### Work function, density of states near the Fermi level and surface energy of films with (110) faces that contain tin

This table holds calculated values of the work function, density of states near the Fermi level and surface energy for 8 films with (110) faces that contain tin. All calculations used PBE and were run in VASP 6.6.1.

| crystal | crystal structure | film | work function (eV) | DOS within 0.2 eV of the Fermi level (states/eV per atom) | surface energy (J/m²) |
|---|---|---|---|---|---|
| InSn(110) | P4/mmm | 7.0 Å | 3.974 | 0.47 | 0.37 |
| CuSn4(110) | Ccce | 11.3 Å | 4.136 | 0.46 | 0.42 |
| Li2AgSn(110) | Heusler | 4.6 Å | 3.400 | 0.44 | 0.50 |
| LaAu2Sn(110) | Heusler | 5.1 Å | 3.627 | 0.81 | 0.78 |
| GaCo2Sn(110) | P4/mmm | 6.4 Å | 4.535 | 0.89 | 0.88 |
| LiNi2Sn(110) | Heusler | 8.5 Å | 4.185 | 0.56 | 0.98 |
| Ni2AuSn(110) | Heusler | 4.4 Å | 4.576 | 0.67 | 0.98 |
| CoRu2Sn(110) | Heusler | 4.4 Å | 4.540 | 1.57 | 1.44 |

The work function and the surface energy broadly follow each other in this table: where one is larger, the other is mostly higher. Against the tendency, the surface energy of InSn(110) is lower than that of Li2AgSn(110) (0.37 J/m² against 0.50 J/m²), even though InSn(110) has the larger work function (3.974 eV against 3.400 eV).